## Sheets that contain tellurium and their calculated energy above the bulk and band gap

Calculations with rVV10 in Quantum ESPRESSO 7.5 yielded the energy above the bulk and band gap of 9 sheets that contain tellurium, which are listed below.

```
crystal	form	energy above the bulk (J/m²)	band gap (eV)
GeSb2Te4	2 layers	0.51	0.000
GeBi2Te4	single layer	0.44	0.952
InGeBiTe4	single layer	0.46	0.385
SnSb2Te2Se2	single layer	0.51	0.191
YSiTe3	2 layers	0.35	0.799
WMoTe4	3 layers	0.48	0.839
SiPbTeC	2 layers	0.28	0.248
SiSnTe	2 layers	0.55	0.000
CdPbTe2	single layer	0.83	0.000
```

Crystals with a larger band gap tend to have a lower energy above the bulk. One departure from the trend involves WMoTe4 and SiPbTeC: WMoTe4 has the larger band gap of the two (0.839 eV versus 0.248 eV) but the higher energy above the bulk (0.48 J/m² versus 0.28 J/m²).